# Computed electron affinity, ionisation energy and minimum direct gap of films with (11-20) faces

This table lists the electron affinity, ionisation energy and minimum direct gap of 15 films with (11-20) faces. All values were calculated with PBEsol in VASP.

| crystal | crystal structure | film | electron affinity (eV) | ionisation energy (eV) | minimum direct gap (eV) |
|---|---|---|---|---|---|
| Sc2Al3B5N10(11-20) | – | 7 Å, Sc at the surface | 1.307 | 3.32 | 2.027 |
| VGaC2(11-20) | R3m | 9.8 Å | 3.949 | 4.52 | 0.700 |
| GeSnTe2(11-20) | R3m | 8.6 Å | 4.077 | 4.52 | 0.533 |
| BaS(11-20) | NiAs type | 4.4 Å | 2.295 | 4.62 | 2.327 |
| AlCuO2(11-20) | P6_3/mmc | 4.3 Å | 3.346 | 4.66 | 1.343 |
| AlInCu2O4(11-20) | R-3m | 6.1 Å | 4.336 | 4.69 | 0.354 |
| SiSn(11-20) | wurtzite | 8.4 Å, H-capped | 3.286 | 4.75 | 1.699 |
| Ga2SbAs(11-20) | R3m | 4.2 Å | 3.851 | 5.03 | 1.433 |
| AlIn2Sb2N(11-20) | P3m1 | 4.1 Å | 3.679 | 5.19 | 1.581 |
| Mg3HgTe3S(11-20) | P3m1 | 6.7 Å | 3.608 | 5.50 | 1.894 |
| Cd2TeS(11-20) | P3m1 | 8.7 Å | 4.021 | 5.58 | 1.557 |
| Al2InP3(11-20) | P3m1 | 4.0 Å | 3.790 | 5.84 | 2.169 |
| Zn2Cd2SeS3(11-20) | R3m | 4.0 Å | 3.675 | 5.95 | 2.276 |
| SrPbF4(11-20) | R-3m | 8.3 Å | 1.381 | 6.21 | 4.845 |
| ZnGeO3(11-20) | R3c | 5.0 Å | 5.233 | 6.50 | 1.271 |

The minimum direct gap spans a range from 0.354 eV for AlInCu2O4(11-20) to 4.845 eV for SrPbF4(11-20). In most cases a larger minimum direct gap goes with a smaller electron affinity. Al2InP3(11-20) and AlCuO2(11-20) break the pattern. Al2InP3(11-20) has the larger minimum direct gap, at 2.169 eV against 1.343 eV. Its electron affinity, 3.790 eV, is larger than the 3.346 eV of AlCuO2(11-20). Zn2Cd2SeS3(11-20) against SiSn(11-20) breaks the tendency too. The minimum direct gap is 2.276 eV for Zn2Cd2SeS3(11-20) and 1.699 eV for SiSn(11-20), so Zn2Cd2SeS3(11-20) has the larger minimum direct gap. Even so, Zn2Cd2SeS3(11-20) has the larger electron affinity, with 3.675 eV against 3.286 eV.